**The electron affinity, ionisation energy and minimum direct gap of sheets that contain sulfur from calculation**

For 10 sheets that contain sulfur, the electron affinity, ionisation energy and minimum direct gap were computed with GPAW 26.7.0 using LDA. The values are collected in the table below. Before these calculations, all structures were relaxed with PBE+D3(BJ).

| crystal | form | electron affinity (eV) | ionisation energy (eV) | minimum direct gap (eV) |
|---|---|---|---|---|
| Sb4Se3S3 | 2 layers | 5.067 | 5.375 | 0.4 |
| ZrHf3S8 | 2 layers | 5.642 | 6.503 | 0.9 |
| P2S3 | 2 layers | 3.867 | 5.689 | 1.9 |
| WSeS | 4 layers | 4.650 | 5.402 | 1.7 |
| Sb6Te8S | 2 layers | 4.399 | 4.839 | 0.5 |
| PtS2 | 4 layers | 5.196 | 5.518 | 0.9 |
| Hf2TiS6 | 2 layers | 5.910 | 6.279 | 0.4 |
| Sb2S3 | 2 layers | 5.461 | 5.853 | 0.4 |
| WS2 | 5 layers | 4.378 | 5.295 | 1.8 |
| GaInSeS | turned 180°, Se over a hollow | 4.922 | 5.845 | 1.0 |

Crystals with a larger electron affinity tend to have a smaller minimum direct gap. The tendency is not without exceptions. Thus ZrHf3S8 has a larger electron affinity than Sb4Se3S3 (5.642 eV against 5.067 eV), yet its minimum direct gap is larger: 0.9 eV compared with 0.4 eV. A further exception is provided by GaInSeS and Sb6Te8S. Although GaInSeS has the larger electron affinity (4.922 eV against 4.399 eV), its minimum direct gap is larger than that of Sb6Te8S (1.0 eV against 0.5 eV). The 3 crystals that contain antimony have a mean minimum direct gap of 0.4 eV, compared with 1.2 eV for the rest. The crystals Sb6Te8S and WS2 have nearly the same electron affinity (4.399 eV and 4.378 eV), yet they differ clearly in minimum direct gap, with 0.5 eV and 1.8 eV.